### Results for crystals of space group C2: volume per atom and Debye temperature

For 20 crystals of space group C2, the volume per atom and Debye temperature were calculated with SevenNet-0, using SevenNet 0.13.0, and the results are collected in the table.

| crystal | volume per atom (Å³) | elastic Debye temperature (K) |
|---|---|---|
| Si3Ge3N8 | 10.6 | 749.9 |
| ZrSi3Ge2N8 | 11.3 | 595.1 |
| Si3Sn3N8 | 12.5 | 504.8 |
| Zr6Hf4VAlN12 | 11.6 | 470.0 |
| Hf3Si3N8 | 11.8 | 451.1 |
| YScTaNbO8 | 12.0 | 439.9 |
| Sc2TaNbO8 | 11.4 | 438.6 |
| Y2TaNbO8 | 12.7 | 435.1 |
| Si4GeSnO12 | 14.3 | 406.9 |
| Al3BiO6 | 14.2 | 371.7 |
| TaVSi2Ge2 | 14.9 | 363.2 |
| ZrTaSi2Ge2 | 16.4 | 334.4 |
| Al3GaIn6P10 | 24.0 | 312.4 |
| CoRu4Mo3 | 14.5 | 298.4 |
| TiGe2O6 | 16.4 | 291.5 |
| Al3GaCd2S8 | 23.4 | 289.1 |
| AlGa3Cd2S8 | 23.6 | 265.7 |
| V2ZnCdO7 | 13.7 | 261.2 |
| Ge2SnO6 | 15.6 | 261.2 |
| ZrHf5C2 | 18.9 | 202.5 |

- The largest volume per atom in this set belongs to Al3GaIn6P10 (24.0 Å³) and the smallest to Si3Ge3N8 (10.6 Å³).
- As a rule, where the volume per atom is larger, the Debye temperature is lower.
- The tendency does not hold for ZrTaSi2Ge2 compared with V2ZnCdO7. With 16.4 Å³ its volume per atom is larger than the 13.7 Å³ of V2ZnCdO7, while its Debye temperature of 334.4 K is higher than 261.2 K.
- Another case of this kind involves Al3GaIn6P10 and Ge2SnO6. Although Al3GaIn6P10 has the larger volume per atom of the two, 24.0 Å³ compared with 15.6 Å³, its Debye temperature of 312.4 K is higher than the value of 261.2 K found for Ge2SnO6.
- The 3 crystals that contain gallium have a mean volume per atom of 23.7 Å³, the others one of 13.7 Å³.